For 11 crystals of three elements, the formation energy, volume per atom and maximum atomic spin moment were calculated with PBE+U, using VASP 6.6.1, and the results are collected in the following table. The mean atomic mass is not a result of the calculations but follows directly from the chemical formula.

| crystal | formation energy (eV/atom) | volume per atom (Å³) | max. spin moment of an atom (μB) | mean atomic mass (u) |
|---|---|---|---|---|
| V3SiO8 (I222) | -2.478 | 9.4 | 1.17 | 26 |
| NiSO4 (Cmcm) | -1.721 | 11.1 | 1.82 | 26 |
| Cr7PbO12 (R-3) | -2.088 | 10.5 | 3.02 | 38 |
| LuMn2O4 (I4_1/a) | -2.593 | 11.1 | 3.50 | 50 |
| Li4Mn2O5 (Fddd) | -2.141 | 10.1 | 3.69 | 20 |
| Mn5Cr3O12 (R-3) | -2.068 | 10.3 | 4.70 | 31 |
| EuGa4Co (Cmcm) | -0.366 | 18.5 | 6.68 | 82 |
| EuAl7Au3 (R-3c) | -0.469 | 18.7 | 6.71 | 85 |
| GdRh4C (P6/mmm) | -0.248 | 15.2 | 6.92 | 97 |
| Gd2Fe17C3 (R-3m) | -0.067 | 12.3 | 7.01 | 59 |
| LaGdCo10 (Pmmm) | -0.054 | 14.2 | 7.05 | 74 |

Of the crystals listed, EuAl7Au3 has the largest volume per atom (18.7 Å³), while V3SiO8 has the smallest volume per atom (9.4 Å³). Crystals with a higher mean atomic mass are generally found to have a larger volume per atom as well, although the trend is not followed in every case.

An exception to this is found in Cr7PbO12 and NiSO4. The mean atomic mass of Cr7PbO12 is higher (38 u against 26 u), yet its volume per atom is smaller, at 10.5 Å³ compared with 11.1 Å³. For the 6 crystals that contain oxygen, the volume per atom averages 10.4 Å³. The remaining crystals average 15.8 Å³.